The following table reports calculated effective electron mass and band gap for 8 crystals that contain oxygen. The calculations were made with PBEsol, and SIESTA 5.4.2 was used throughout.

| crystal | structure | electron mass (mₑ) | band gap (eV) |
|---|---|---|---|
| K2WO4 | C2/m | 0.584 | 4.64 |
| LiAlO2 | P4_12_12 | 0.462 | 4.61 |
| MgZnAl4O8 | F-43m | 0.350 | 4.50 |
| La2LuScO6 | Pm | 0.657 | 3.44 |
| Sr2ZrHfO6 | P4/m | 0.494 | 3.35 |
| BaSrZrHfO6 | R-3m | 0.470 | 3.30 |
| Hf2In2O7 | C2/m | 0.466 | 2.61 |
| KNaI2O8 | R-3m | 0.596 | 2.33 |

At the upper end of the range in effective electron mass stands La2LuScO6, with 0.657 mₑ. At the lower end stands MgZnAl4O8, with 0.350 mₑ. Comparison of the effective electron mass with the band gap reveals no consistent tendency in either direction.